The table below lists 12 crystals of four elements with their mean nearest-neighbour distance, transverse speed of sound and shear modulus. All of these values come from PET-MAD-S 1.6+D3(BJ) calculations run in UPET.

| crystal | mean nearest-neighbour distance (Å) | transverse speed of sound (km/s) | shear modulus (GPa) |
|---|---|---|---|
| AlGaB2N4 (Amm2) | 1.69 | 6.43 | 183.97 |
| Al3GaIn2N6 (P31c) | 1.93 | 4.22 | 94.91 |
| Rb2B2SeS5 (P2_1) | 2.22 | 1.86 | 10.73 |
| Al10SbAsP8 (Pm) | 2.37 | 3.95 | 43.59 |
| AlGa2In3P6 (Cm) | 2.40 | 2.98 | 37.74 |
| ZnCdGeS4 (Imma) | 2.42 | 2.39 | 25.85 |
| Ga2CuAgSe4 (I-4) | 2.44 | 1.92 | 21.01 |
| Al6SbAs4P (C222) | 2.44 | 3.26 | 39.03 |
| GaInAsP (Pmm2) | 2.45 | 2.66 | 35.88 |
| Al2Ga2InAs5 (R3m) | 2.46 | 2.76 | 36.50 |
| BaZnSbF (P4/nmm) | 2.69 | 2.07 | 25.90 |
| CsRbSnCl6 (F-43m) | 2.71 | 1.58 | 8.67 |

The shear modulus and the transverse speed of sound mostly go up together here. Where the shear modulus is higher, the transverse speed of sound is usually higher too. Not every pair fits. For BaZnSbF the shear modulus is 25.90 GPa and for ZnCdGeS4 it is 25.85 GPa, so BaZnSbF is ahead there. Its transverse speed of sound, however, is lower: 2.07 km/s for BaZnSbF, 2.39 km/s for ZnCdGeS4.